These are my PBE results from GPAW for 8 crystals of space group P-4m2 that contain nitrogen, listing the maximum atomic spin moment and mean nearest-neighbour distance of each.

<table>
<tr><th>crystal</th><th>max. spin moment of an atom (μB)</th><th>mean nearest-neighbour distance (Å)</th></tr>
<tr><td>RbScCuN2</td><td>0.23</td><td>2.29</td></tr>
<tr><td>RbScFeN2</td><td>2.10</td><td>2.29</td></tr>
<tr><td>KCrCuN2</td><td>2.00</td><td>2.16</td></tr>
<tr><td>Mn3AgN</td><td>3.11</td><td>2.13</td></tr>
<tr><td>Mn3SnN</td><td>2.18</td><td>2.12</td></tr>
<tr><td>Mn3PdN</td><td>3.11</td><td>2.11</td></tr>
<tr><td>Mn3CuN</td><td>2.80</td><td>2.06</td></tr>
<tr><td>Mn3NiN</td><td>2.77</td><td>2.05</td></tr>
</table>

I see a tendency for a larger mean nearest-neighbour distance to come with a smaller maximum atomic spin moment, with a few entries that don't follow it. I'd point to Mn3AgN and Mn3NiN as one exception. The mean nearest-neighbour distance is 2.13 Å for Mn3AgN and 2.05 Å for Mn3NiN, while the maximum atomic spin moment is 3.11 μB for Mn3AgN and 2.77 μB for Mn3NiN, so the maximum atomic spin moment of Mn3AgN is larger despite its larger mean nearest-neighbour distance.